## Crystals that contain oxygen: effective electron mass and effective hole mass

For 9 crystals that contain oxygen, effective electron mass and effective hole mass as calculated with PBE+rVV10L using VASP 6.6.1.

```
crystal             electron mass (mₑ)  hole mass (mₑ)
Ge2CO6 (C2)                        0.5             3.7
ZrO2 (fluorite)                    0.8             0.7
GeSn3O8 (C2/m)                     0.2             1.5
Si3GeO8 (C2/m)                     0.4             1.3
Sr2TiPbO6 (P4mm)                   0.3             1.5
TiO2 (fluorite)                    0.7             0.6
HfO2 (fluorite)                    0.8             0.7
ZrHfSiGeO8 (I-4m2)                 1.5             2.6
SrZrBr2O2 (P4mm)                   1.0             1.5
```

Effective hole mass and effective electron mass show no clear relation in this table. The 3 crystals that contain zirconium have a mean effective electron mass of 1.1 mₑ, the others 0.5 mₑ.